Table of work function, surface energy and band gap: films that contain magnesium

This table holds the work function, surface energy and band gap of 11 films that contain magnesium. All values were computed in VASP 6.6.1 at the r2SCAN level.

| crystal | crystal structure | film | work function (eV) | surface energy (J/m²) | band gap (eV) |
|---|---|---|---|---|---|
| BaMgAgGe2(100) | I-4m2 | 4.5 Å | 2.762 | 0.8 | 0.000 |
| CaMg2(10-10) | P6_3/mmc | 10.8 Å | 3.133 | 0.7 | 0.000 |
| MgSc2Ga2(100) | P4/mbm | 3.6 Å | 3.385 | 1.5 | 0.000 |
| Mg2Cu(010) | Fddd | 4.5 Å | 3.648 | 1.1 | 0.000 |
| Mg3Sn(0001) | P6_3/mmc | 10.3 Å | 3.672 | 0.5 | 0.000 |
| MgGaNi2(110) | Heusler | 4.1 Å | 3.840 | 1.2 | 0.000 |
| MgZn2(10-10) | P6_3/mmc | 13.4 Å | 3.980 | 0.9 | 0.000 |
| MgAl2Cu(001) | Cmcm | 14.1 Å | 4.366 | 1.6 | 0.000 |
| MgNbPt2(110) | P4/mmm | 6.1 Å | 4.407 | 2.0 | 0.000 |
| MgNb2S4(100) | Pnnm | 8.6 Å | 4.408 | 1.6 | 0.000 |
| MgAlB4(100) | Immm | 6.1 Å | 4.660 | 2.7 | 0.000 |

The work function and the surface energy tend to go together. A larger work function usually comes with a higher surface energy. Compare MgZn2(10-10) and MgSc2Ga2(100): the work function is 3.980 eV for MgZn2(10-10) and 3.385 eV for MgSc2Ga2(100), while the surface energy is 0.9 J/m² and 1.5 J/m². So here the larger work function goes with the lower surface energy.